Below are 9 crystals of space group P2/c that contain oxygen. Their mean nearest-neighbour distance, band gap and formation energy were computed at the PBEsol level with VASP 6.6.1. The mean atomic masses require no calculation. They are taken from the formulas.

<table>
<tr><th>crystal</th><th>mean nearest-neighbour distance (Å)</th><th>mean atomic mass (u)</th><th>band gap (eV)</th><th>formation energy (eV/atom)</th></tr>
<tr><td>Hf2N2O</td><td>2.0755</td><td>80.20</td><td>1.98</td><td>-2.297</td></tr>
<tr><td>LaTaO4</td><td>2.0061</td><td>63.98</td><td>3.86</td><td>-3.335</td></tr>
<tr><td>GdTaO4</td><td>1.9858</td><td>67.03</td><td>3.48</td><td>-3.335</td></tr>
<tr><td>NbSnO4</td><td>1.9800</td><td>45.94</td><td>0.00</td><td>-2.206</td></tr>
<tr><td>InAgW2O8</td><td>1.9094</td><td>59.86</td><td>1.81</td><td>-1.836</td></tr>
<tr><td>Co2CuPtO4</td><td>1.8954</td><td>55.06</td><td>0.00</td><td>-0.915</td></tr>
<tr><td>AlAgW2O8</td><td>1.8741</td><td>52.54</td><td>2.00</td><td>-2.117</td></tr>
<tr><td>ZrSiO4</td><td>1.8196</td><td>30.55</td><td>3.42</td><td>-2.984</td></tr>
<tr><td>TiSiO4</td><td>1.8126</td><td>23.32</td><td>2.53</td><td>-2.911</td></tr>
</table>

There is a general trend between the band gap and the formation energy. It is not strict, but a larger band gap mostly means a lower formation energy. InAgW2O8 and NbSnO4 run against this tendency. Although InAgW2O8 has the larger band gap (1.81 eV, compared with 0.00 eV for NbSnO4), its formation energy of -1.836 eV/atom is higher than the -2.206 eV/atom of NbSnO4.